The table lists the mean nearest-neighbour distance, minimum optical phonon frequency and formation energy of 13 crystals that contain sodium, calculated with PET-MAD-S 1.6+D3(BJ) in UPET 0.3.1. The formula alone fixes the mean atomic mass, so it is not a calculated result.

```
crystal,mean nearest-neighbour distance (Å),min. optical phonon at Γ (cm⁻¹),mean atomic mass (u),formation energy (eV/atom)
NaPF4 (R-3m),2.048,-356.8,22,-2.147
CsNa2ScF6 (I4/m),2.190,-143.5,34,-3.371
Na2CdCl2F2 (P4/mmm),2.469,-122.2,38,-2.149
Na4AgBr2F3 (Immm),2.433,-102.8,42,-2.113
NaAuSe (P4/nmm),2.806,-64.0,100,-0.406
NaLiSb2F12 (R-3m),1.922,-57.0,31,-2.725
CsNa2CuTe2 (P4mm),2.876,-53.2,83,-0.581
CsNa2CuSe2 (P4mm),2.685,-52.7,67,-0.702
Na4SrSe2F2 (P4/mmm),2.494,-26.2,42,-1.986
NaIn2AgS4 (C2/m),2.673,32.0,61,-0.874
NaGaTeS (R3m),2.406,58.6,63,-0.871
Na3LiS4 (P-3m1),2.476,60.3,26,-1.098
NaLiSe (P4/nmm),2.702,107.6,36,-1.355
```

The formation energy ranges from −3.371 eV/atom for CsNa2ScF6 to −0.406 eV/atom for NaAuSe. A higher formation energy tends to go with a higher mean atomic mass. Compare Na3LiS4 with Na2CdCl2F2: Na3LiS4 has the higher formation energy (−1.098 eV/atom versus −2.149 eV/atom) but the lower mean atomic mass (26 u versus 38 u). Likewise, NaPF4 shows a higher formation energy than CsNa2ScF6 (−2.147 eV/atom versus −3.371 eV/atom) and still has a mean atomic mass (22 u) that is lower than that of CsNa2ScF6 (34 u). The 6 crystals that contain fluorine have a mean formation energy of −2.415 eV/atom, the others one of −0.841 eV/atom. A negative entry in the phonon table marks an imaginary frequency. Such a mode shows that the structure is not stable in this form.